### Calculated values for crystals of space group P3m1, density and elastic constant C44

For 11 crystals of space group P3m1 we calculated the density and elastic constant C44 with MACE-MPA-0, using MACE. The results are collected in the table below.

```json
[
  {"crystal": "Al2Cu2Ag2Au3", "density (g/cm³)": 11.45, "C44 (GPa)": 7.39},
  {"crystal": "CoNi2Ru", "density (g/cm³)": 9.78, "C44 (GPa)": 86.78},
  {"crystal": "FeCoPd", "density (g/cm³)": 9.36, "C44 (GPa)": 62.88},
  {"crystal": "InNi3CuAg", "density (g/cm³)": 9.30, "C44 (GPa)": 22.84},
  {"crystal": "HgSiPN", "density (g/cm³)": 6.37, "C44 (GPa)": 22.49},
  {"crystal": "GaIn3Sb2As2", "density (g/cm³)": 5.31, "C44 (GPa)": 17.88},
  {"crystal": "Zn5HgSe3S3", "density (g/cm³)": 5.16, "C44 (GPa)": 22.35},
  {"crystal": "SrGaGeH", "density (g/cm³)": 5.00, "C44 (GPa)": 35.76},
  {"crystal": "Si2GeSnC2", "density (g/cm³)": 4.76, "C44 (GPa)": 26.45},
  {"crystal": "Zn5BeTeS5", "density (g/cm³)": 4.19, "C44 (GPa)": 25.80},
  {"crystal": "Al5Ga2BN8", "density (g/cm³)": 3.97, "C44 (GPa)": 31.41}
]
```

Knowing the elastic constant C44 of a crystal in this set does not tell you much about its density. Of the crystals listed, Al2Cu2Ag2Au3 has the highest density (11.45 g/cm³) and Al5Ga2BN8 has the lowest density (3.97 g/cm³).